Formation energy and mean nearest-neighbour distance for crystals that contain molybdenum

This page collects calculated formation energy and mean nearest-neighbour distance for 14 crystals that contain molybdenum. The calculations used LDA as implemented in SIESTA.

| crystal | structure | formation energy (eV/atom) | mean nearest-neighbour distance (Å) |
|---|---|---|---|
| PdMoTe4 | P-3m1 | -0.08 | 2.705 |
| NbMo | R-3m | 0.27 | 2.693 |
| Mo2Te3Se | Pm | -0.34 | 2.658 |
| ZrMoTe2Se2 | Pm | -0.66 | 2.643 |
| MoSn2Se6 | R-3 | -0.37 | 2.583 |
| WMoTeSe3 | P3m1 | -0.47 | 2.567 |
| W2Mo2Se7S | Pm | -0.72 | 2.494 |
| MoSeS | P-3m1 | -0.99 | 2.459 |
| VW2MoS8 | Pmm2 | -1.15 | 2.366 |
| TiAlMoC | P-3m1 | -0.54 | 2.252 |
| WMoN2 | Pmm2 | -0.86 | 2.152 |
| AlMoN2 | P-3m1 | -1.30 | 2.043 |
| SrMo2PbO8 | I-4 | -2.55 | 1.906 |
| W2MoO9 | P4/mmm | -2.49 | 1.887 |

- There is a general tendency for the mean nearest-neighbour distance to be larger in crystals where the formation energy is higher.
- WMoTeSe3 and ZrMoTe2Se2 break the pattern. WMoTeSe3 has the higher formation energy, -0.47 eV/atom to -0.66 eV/atom, but its mean nearest-neighbour distance is smaller, 2.567 Å to 2.643 Å.
- At the two ends of the mean nearest-neighbour distance range are PdMoTe4, with 2.705 Å, and W2MoO9, with 1.887 Å.